**Shear modulus and volume per atom of crystals of three elements, computed values**

Listed here are 10 crystals of three elements together with their shear modulus and volume per atom, which were computed with EAM using LAMMPS 22 Jul 2025.

```
crystal    structure  shear modulus (GPa)  volume per atom (Å³)
Co2NiPd       P2_1/m                   55                 12.20
Fe2CoPd         P2/m                   47                 12.39
CoNi2Pd2        I4mm                   53                 12.73
CoCu5Ag2        P3m1                   28                 13.41
CoNiPd4       P4/nmm                   55                 13.70
Au2PdPt12       C2/m                   50                 15.30
AgAuPt3          P-1                   49                 15.42
AgAu2Pt3        Amm2                   44                 15.86
TiAu7Pt         Imm2                   26                 16.98
Zr4CoAu         I422                   13                 20.52
```

There is a general tendency for the volume per atom to be smaller in crystals whose shear modulus is higher. The tendency does not hold for every pair. CoNiPd4 has the higher shear modulus (55 GPa against 47 GPa for Fe2CoPd), yet its volume per atom of 13.70 Å³ is larger than that of Fe2CoPd, at 12.39 Å³. AgAuPt3 and CoCu5Ag2 likewise depart from the tendency, since AgAuPt3 has the higher shear modulus (49 GPa versus 28 GPa) while its volume per atom of 15.42 Å³ is larger than the 13.41 Å³ found for CoCu5Ag2. The 5 crystals that contain palladium have a mean shear modulus of 52 GPa, while the remaining ones average 32 GPa.